The bulk modulus, shear modulus, mean nearest-neighbour distance and elastic constant C44 shown here for 14 crystals of two elements were not measured but calculated, with vdW-DF-cx as implemented in VASP.

```
crystal              bulk modulus (GPa)  shear modulus (GPa)  mean nearest-neighbour distance (Å)  C44 (GPa)
ZnO (rock salt)                     183                   66                               2.1417         82
LaIn3 (Cu3Au type)                   58                   33                               3.3356         36
MoSb (CsCl type)                    176                   95                               2.8532         92
VC (rock salt)                      323                  224                               2.0682        194
CO2 (P4_2/mnm)                        5                    3                               1.1756          5
GaP (zinc blende)                    83                   52                               2.3598         66
ZrRu (CsCl type)                    198                   86                               2.8038         69
LaAl2 (cubic Laves)                  71                   48                               3.0241         43
GaN (zinc blende)                   186                  105                               1.9508        151
NaIn3 (Cu3Au type)                   33                   14                               3.2889         16
BaAl2 (cubic Laves)                  46                   33                               3.1511         34
NbC (rock salt)                     315                  205                               2.2416        164
CdO (rock salt)                     144                   48                               2.3575         45
GaAs (zinc blende)                   68                   42                               2.4594         53
```

Among these crystals, CO2 had the lowest elastic constant C44 (5 GPa) and VC the highest (194 GPa). Crystals with a higher elastic constant C44 generally also had a higher shear modulus. This did not hold for GaAs and LaAl2. The elastic constant C44 of GaAs, 53 GPa, exceeded that of LaAl2, 43 GPa, but the shear modulus of GaAs was lower, at 42 GPa against 48 GPa. The 3 crystals that contain carbon had a mean elastic constant C44 of 121 GPa, against 62 GPa for the others.